Crystals of space group P-3m1: effective electron mass and mean nearest-neighbour distance

12 crystals of space group P-3m1 listed. Their effective electron mass and mean nearest-neighbour distance were calculated with LDA, run in VASP 6.6.1.

| crystal | electron mass (mₑ) | mean nearest-neighbour distance (Å) |
|---|---|---|
| Sn5Se2S8 | 0.34 | 2.59 |
| Al2GaInO6 | 0.29 | 1.90 |
| LaYAl2O6 | 0.41 | 1.93 |
| Cs2HfF6 | 0.83 | 2.20 |
| YScAl2O6 | 0.44 | 1.91 |
| Ba2SrSn3O9 | 0.19 | 2.20 |
| LaYSc2O6 | 0.92 | 2.09 |
| Ca2ZnO3 | 0.39 | 2.25 |
| BaSr2Sn3O9 | 0.21 | 2.18 |
| Ca5ZnO6 | 0.67 | 2.31 |
| SnSiO4 | 0.47 | 1.72 |
| ScGaCu2O4 | 0.49 | 1.86 |

Effective electron mass runs from 0.19 mₑ for Ba2SrSn3O9 up to 0.92 mₑ for LaYSc2O6. Effective electron mass shows no clear dependence on mean nearest-neighbour distance in these rows. Of these crystals, 4 contain tin. Their effective electron masses average 0.30 mₑ, against 0.56 mₑ for the others.